# Properties of crystals that contain gallium: Fermi velocities

For 11 crystals that contain gallium, the Fermi velocities were computed with LDA using FLEUR MaX-R8.1, and the results are given in the table. Before these calculations, all structures had been relaxed using r2SCAN. The chemical formula fixes the mean atomic mass, so this quantity requires no calculation.

```
crystal   structure  mean Fermi velocity (×10⁵ m/s)  mean atomic mass (u)
Ca3Ga         Fm-3m                             3.9                  47.5
GaInSb2        C222                            10.5                 107.0
YGa2         P6/mmm                             6.5                  76.1
TiGa         P4/mmm                             4.1                  58.8
Ga2TeS         R-3m                             8.3                  74.8
GaSnTe2      P4/mmm                             6.0                 110.9
La2GaIn      P4/mmm                             3.2                 115.6
GaSb          I-4m2                            11.8                  95.7
GaP         WC type                            10.6                  50.3
MgGa3    Cu3Au type                            12.9                  58.4
LiGa2Ir     Heusler                             8.0                  84.7
```

Knowing the Fermi velocity of a crystal in this table gives little indication of its mean atomic mass.